Distance to the site's neighbours, maximum gap near the Fermi level and change in volume per atom of lanthanum-doped crystals

The table below lists 6 lanthanum-doped crystals. For each crystal it gives the distance to the site's neighbours, maximum gap near the Fermi level and change in volume per atom. All values were calculated with r2SCAN+rVV10 in the unnamed plane-wave code.

| crystal | crystal structure | defect | mean distance to neighbours (Å) | max. gap near the Fermi level (eV) | change in volume (%) |
|---|---|---|---|---|---|
| SrTaNO2 | C2/m | La-doped, cell of 40 atoms | 2.81 | 1.66 | -0.164 |
| TiO2 | I4_1/amd | La-doped, cell of 30 atoms | 2.31 | 2.25 | 7.311 |
| Sc2O3 | C2/m | La-doped, cell of 30 atoms | 2.38 | 4.10 | 4.320 |
| Ba3NaRu2O9 | P6_3/mmc | La-doped, cell of 30 atoms | 2.87 | 0.63 | -3.071 |
| Ba3P4 | Fdd2 | La-doped, cell of 28 atoms | 3.15 | 0.55 | -2.037 |
| CaHf2PbO6 | Imm2 | La-doped, cell of 40 atoms | 2.48 | 3.75 | 1.085 |

A pattern appears when we sort by distance to the site's neighbours. As the distance to the site's neighbours becomes larger, the maximum gap near the Fermi level mostly becomes smaller. Some crystals may break the pattern. Here is one exception. The distance to the site's neighbours of La-doped Sc2O3 is 2.38 Å, and that of La-doped TiO2 is 2.31 Å. So La-doped Sc2O3 has the larger distance to the site's neighbours. But the maximum gap near the Fermi level of La-doped Sc2O3 is larger: 4.10 eV, compared with 2.25 eV for La-doped TiO2. Let us start with the maximum gap near the Fermi level. La-doped Sc2O3 has the largest maximum gap near the Fermi level in the table, at 4.10 eV. La-doped Ba3P4 has the smallest, at 0.55 eV.